Calculations with PBE in VASP supply the degree of spin polarisation near the Fermi level and mean nearest-neighbour distance of 14 crystals that contain manganese, which the following table sets side by side.

```
crystal     structure  degree of spin polarisation (%)  mean nearest-neighbour distance (Å)
SrCaMn2Bi4       P4mm                            26.64                               3.0928
MnHg        CsCl type                            58.42                               2.8658
Mn2ZnCd        P4/mmm                            62.41                               2.7041
MnNiPdGe        F-43m                            17.23                               2.6142
MnFe2Pt          Pmm2                            19.02                               2.5637
MnFeCoPt         Amm2                            51.82                               2.5259
MnAl3Ni4        Im-3m                            23.28                               2.5065
Mn3Al3Co2       P-6m2                            12.44                               2.4067
Mn3CoSi4           R3                            24.81                               2.2820
Mg2Mn2N        P4/mmm                            19.80                               2.1687
Mn6GaPbC2      P4/mmm                            42.76                               2.0959
CsYMn2O6        P-6m2                            18.73                               2.0917
Mg2Mn6CN       P4/mmm                            30.35                               2.0796
MnCoB2         P2_1/m                            51.43                               1.9615
```

The mean nearest-neighbour distance ranges from 1.9615 Å for MnCoB2 up to 3.0928 Å for SrCaMn2Bi4. Knowing the mean nearest-neighbour distance of a crystal here tells us little about its degree of spin polarisation near the Fermi level. Similar mean nearest-neighbour distances do not guarantee similar degrees of spin polarisation near the Fermi level. MnFe2Pt has 2.5637 Å and 19.02 %, while MnFeCoPt has 2.5259 Å and 51.82 %.